The table below lists 13 crystals of space group P3m1 with their bulk modulus, elastic constant C44 and Debye temperature. All of these values come from MACE-MPA-0 calculations run in MACE.

\begin{tabular}{lrrr}
\hline
crystal & bulk modulus (GPa) & C44 (GPa) & elastic Debye temperature (K) \\
\hline
WMo7N8 & 369.4 & 198.87 & 679.93 \\
TaNb4CN4 & 357.5 & 96.76 & 578.59 \\
CrMoCN & 347.4 & 148.87 & 686.83 \\
Nb3CrMoN5 & 340.7 & 83.04 & 634.91 \\
TiNb3SiC3 & 224.0 & 144.94 & 612.82 \\
Ni2Ru5Si2Ge2 & 221.0 & 14.54 & 271.91 \\
Al3NiCuRu & 164.1 & 46.50 & 426.68 \\
CaZnO2 & 89.6 & 23.74 & 338.95 \\
Al3SbP2 & 78.2 & 31.53 & 384.58 \\
AlGa3In4P8 & 72.7 & 31.83 & 334.31 \\
LiGaSeS & 54.9 & 17.93 & 308.68 \\
BeHg2SeS2 & 51.7 & 10.37 & 170.79 \\
GaIn3Sb2As2 & 44.9 & 17.88 & 203.74 \\
\hline
\end{tabular}

Of all the crystals here, WMo7N8 has the highest elastic constant C44, at 198.87 GPa, and BeHg2SeS2 has the lowest, at 10.37 GPa. Roughly speaking, the crystals that have the higher elastic constant C44 are also the ones with the higher Debye temperature, though there are exceptions. Not every pair fits. For WMo7N8 the elastic constant C44 is 198.87 GPa and for CrMoCN it is 148.87 GPa, so WMo7N8 is ahead there. Its Debye temperature, however, is lower: 679.93 K for WMo7N8, 686.83 K for CrMoCN. For the 3 crystals that contain molybdenum, the elastic constant C44 averages 143.59 GPa, compared with 43.60 GPa for the remaining ones.